Take 17 crystals of three elements. Their mean nearest-neighbour distance and elastic constant C12, as listed below, were obtained from PET-MAD-S 1.6 calculations in UPET 0.3.1.

| crystal | mean nearest-neighbour distance (Å) | C12 (GPa) |
|---|---|---|
| HfGeO4 (I4_1/a) | 1.83 | 181.23 |
| Cu2NF (P-4m2) | 1.93 | 88.99 |
| SrSiN2 (P4/nmm) | 1.98 | 206.36 |
| Mg4TiN4 (P-43m) | 2.07 | 71.10 |
| AlBAs2 (P-4m2) | 2.23 | 24.11 |
| Hf4SiC3 (P6_3/mmc) | 2.33 | 104.36 |
| Al2Ga5Ge (P3m1) | 2.55 | 44.30 |
| CuAu2Sn3 (P-3m1) | 2.72 | 73.14 |
| Zr3W3Sb2 (R32) | 2.73 | 107.81 |
| Nb2CuAg (P4mm) | 2.74 | 159.09 |
| Al2GaBi3 (P3m1) | 2.76 | 27.76 |
| Cd6Te5S (P-4m2) | 2.77 | 23.82 |
| LaOs4Bi12 (Im-3) | 2.78 | 37.80 |
| Ca3PCl3 (Pm-3m) | 2.84 | 13.08 |
| NaSiPb (P6_3/mmc) | 3.02 | 48.11 |
| CsAsTe2 (P4/mbm) | 3.05 | 14.83 |
| MgSn2Bi2 (R-3m) | 3.07 | 24.14 |

Now compare the mean nearest-neighbour distance with the elastic constant C12. Crystals whose mean nearest-neighbour distance is larger mostly have a lower elastic constant C12. This is a tendency, not a strict rule. Not every pair follows this. For Nb2CuAg, the mean nearest-neighbour distance is 2.74 Å, above the 2.07 Å of Mg4TiN4. But the elastic constant C12 of Nb2CuAg is 159.09 GPa, which is higher than the 71.10 GPa of Mg4TiN4.

Here is another exception. NaSiPb has the larger mean nearest-neighbour distance, 3.02 Å against 2.23 Å for AlBAs2. Still, its elastic constant C12 is higher: 48.11 GPa against 24.11 GPa. The mean nearest-neighbour distance of Nb2CuAg is 2.74 Å. That of Cd6Te5S is 2.77 Å, nearly the same. But their elastic constant C12 values, 159.09 GPa and 23.82 GPa, are clearly apart. 3 of the crystals contain nitrogen. Their average elastic constant C12 comes to 122.15 GPa. The other crystals average 63.11 GPa. In the table, SrSiN2 has the highest elastic constant C12. That value is 206.36 GPa. At the other end sits Ca3PCl3, with 13.08 GPa.